**Minimum direct gaps of crystals that contain tungsten from calculation**

Using VASP 6.6.1, we computed the minimum direct gaps of 9 crystals that contain tungsten at the PBE level. The results are listed in the table. The geometries underlying these results were relaxed with PBE+D3(BJ) in a preceding step. The mean atomic mass is determined by the composition and is therefore not an outcome of the calculations.

| crystal | structure | minimum direct gap (eV) | mean atomic mass (u) |
|---|---|---|---|
| WS2 | R3m | 1.9 | 83 |
| W2SeS3 | Cm | 1.5 | 90 |
| WMoS4 | Pmmn | 1.4 | 68 |
| W4SeS7 | Pm | 1.4 | 87 |
| WMoSe4 | P-3m1 | 1.3 | 99 |
| W2Se3S | Cm | 1.3 | 106 |
| WMoSeS3 | P3m1 | 1.1 | 76 |
| W2Se3S | P-3m1 | 1.0 | 106 |
| WMo3Se5S3 | P3m1 | 0.5 | 80 |

With a minimum direct gap of 1.9 eV, WS2 stands at the upper end of the range, while WMo3Se5S3, at 0.5 eV, marks the lower end. No systematic correlation between the minimum direct gap and the mean atomic mass is apparent in these data. The mean minimum direct gap is 1.1 eV among the 4 crystals that contain molybdenum and 1.4 eV among the remaining ones.